## A comparison of distance to the site's neighbours and change in volume per atom in point defects in crystals that contain germanium

Using UPET 0.3.1 with PET-OMat-S, the distance to the site's neighbours and change in volume per atom were calculated for 9 point defects in crystals that contain germanium, and the results are collected in the table below.

| crystal | crystal structure | defect | mean distance to neighbours (Å) | change in volume (%) |
|---|---|---|---|---|
| Ti10Si3Ge3 | P-62m | Ga-doped, cell of 32 atoms | 2.78 | 0.6 |
| Si4Ge | Imm2 | Bi-doped, cell of 30 atoms | 2.67 | 2.2 |
| Ir4Si3Ge | Pmc2_1 | 16.7% As | 2.63 | 1.6 |
| Si3Ge | P-4m2 | Ga-doped, cell of 32 atoms | 2.41 | 0.8 |
| Si4Ge3 | Cm | 12.5% P | 2.40 | -0.3 |
| ZnGeN2 | Pna2_1 | Sn-doped, cell of 32 atoms | 2.06 | 2.3 |
| GeO2 | P4_2/mnm | N-doped, −2% biaxial strain in the (001) plane, cell of 24 atoms | 1.92 | 0.5 |
| Si3GeSnC3 | Cm | 16.7% P | 1.87 | 0.0 |
| Si2GeN4 | I-42d | C-doped, cell of 28 atoms | 1.85 | 1.1 |

For this set of crystals, the change in volume per atom does not follow the distance to the site's neighbours in any obvious way. Si3GeSnC3 with 16.7% P and C-doped Si2GeN4 have nearly the same distance to the site's neighbours (1.87 Å and 1.85 Å), but their change in volume per atom is clearly different, 0.0 % for Si3GeSnC3 with 16.7% P and 1.1 % for C-doped Si2GeN4. Looking at the change in volume per atom, the two ends of the range are Sn-doped ZnGeN2 with 2.3 % and Si4Ge3 with 12.5% P with -0.3 %.